Computed density, formation energy and mean nearest-neighbour distance of crystals that contain rhenium

Calculations with PBE in the unnamed plane-wave code gave the density, formation energy and mean nearest-neighbour distance of 16 crystals that contain rhenium, which are listed in the table. Mean atomic masses were taken from the formulas, not from the calculations.

| crystal | structure | density (g/cm³) | formation energy (eV/atom) | mean atomic mass (u) | mean nearest-neighbour distance (Å) |
|---|---|---|---|---|---|
| ReW3 | P2/m | 19.322 | 0.05 | 184.4 | 2.7319 |
| Re3B | Cmcm | 18.881 | -0.20 | 142.4 | 2.2337 |
| ScTa3Re2 | Imm2 | 14.597 | -0.19 | 160.0 | 2.7992 |
| CoRe2Si | F-43m | 14.232 | 0.08 | 114.9 | 2.5918 |
| Mn5Pt2Re | P4/mmm | 13.479 | -0.16 | 106.4 | 2.6290 |
| GaTlCo4Re2 | R-3m | 13.334 | 0.36 | 110.3 | 2.4627 |
| ScTa2NbRe2 | Cm | 13.285 | -0.17 | 145.4 | 2.8003 |
| ScNb3Re2 | Imm2 | 10.582 | -0.14 | 116.0 | 2.8034 |
| TiReSi | P-62m | 10.024 | -0.73 | 87.4 | 2.5161 |
| MnHg2ReO6 | Fm-3m | 9.907 | -0.92 | 73.8 | 2.0999 |
| AuReO4 | I4_1/a | 7.925 | -1.01 | 74.5 | 1.8599 |
| ReMoTe2S2 | Imm2 | 7.428 | -0.48 | 100.2 | 2.5048 |
| Ba2NaReO6 | Fm-3m | 6.550 | -2.32 | 58.0 | 2.1469 |
| ReSnS4 | Imma | 5.187 | -0.31 | 72.2 | 2.4220 |
| LiReO4 | Fd-3m | 4.979 | -1.85 | 42.9 | 1.7982 |
| Sr2MgReS6 | I4/m | 4.382 | -1.07 | 57.8 | 2.5160 |

Where the mean atomic mass was higher, the mean nearest-neighbour distance was mostly larger too. An example that did not follow was Re3B against TiReSi. The mean atomic mass was 142.4 u for Re3B and 87.4 u for TiReSi, yet the mean nearest-neighbour distance of Re3B (2.2337 Å) was smaller than that of TiReSi (2.5161 Å). Of all entries, ScNb3Re2 had the largest mean nearest-neighbour distance, at 2.8034 Å, and LiReO4 the smallest, at 1.7982 Å.